# Computed volume per atom and shear modulus in crystals of three elements

The table lists 10 crystals of three elements with their volume per atom and shear modulus, all calculated with PBEsol+D3 in SIESTA.

| crystal | structure | volume per atom (Å³) | shear modulus (GPa) |
|---|---|---|---|
| MgCdSe2 | R3m | 26.9 | 13.6 |
| Ga2TeSe | P-6m2 | 27.1 | 19.4 |
| GaTlSe2 | I4/mcm | 25.1 | 19.9 |
| Zn4TeSe3 | P-43m | 23.6 | 22.4 |
| P2Te2Se | R-3m | 23.5 | 33.8 |
| Zn4SO3 | P-43m | 13.3 | 39.6 |
| AlAgO2 | R-3m | 10.9 | 46.4 |
| MgBe2P2 | P-3m1 | 13.8 | 63.1 |
| InAlN2 | P-4m2 | 12.8 | 70.5 |
| LiZnN | half-Heusler | 9.4 | 80.8 |

Crystals with a larger volume per atom mostly have a lower shear modulus, though not in every case. Ga2TeSe and MgCdSe2 go the other way. Although the volume per atom of Ga2TeSe is larger (27.1 Å³ versus 26.9 Å³), its shear modulus of 19.4 GPa is higher than the 13.6 GPa found for MgCdSe2. Of the crystals in the table, LiZnN has the highest shear modulus, 80.8 GPa, and MgCdSe2 the lowest, 13.6 GPa.